For 6 crystals of space group P4/nmm, the density and volume per atom were calculated with LDA, using SIESTA, and are collected in the table. The mean atomic mass was obtained from the formula, not from the calculations.

```
crystal  density (g/cm³)  volume per atom (Å³)  mean atomic mass (u)
ZnSn2O3            5.928                  16.4                  58.5
WO3                7.072                  13.6                  58.0
WSe3               5.538                  31.5                 105.2
NaMgSb             3.603                  26.0                  56.4
WMoO6              5.732                  13.6                  47.0
WS3                4.295                  27.1                  70.0
```

The volume per atom increases steadily down the group in the series WO3 13.6 Å³, WS3 27.1 Å³, WSe3 31.5 Å³, in which only one element is varied. Where the volume per atom is larger, the mean atomic mass is usually higher too. Not all crystals follow this pattern. For NaMgSb, the volume per atom is 26.0 Å³ and thus larger than the 16.4 Å³ of ZnSn2O3, while the mean atomic mass of NaMgSb (56.4 u) is lower than that of ZnSn2O3 (58.5 u). Among the listed crystals, 3 contain oxygen. Their mean volume per atom is 14.5 Å³, compared with 28.2 Å³ for the rest. LDA usually gives volumes slightly smaller than measured, and so densities slightly too high.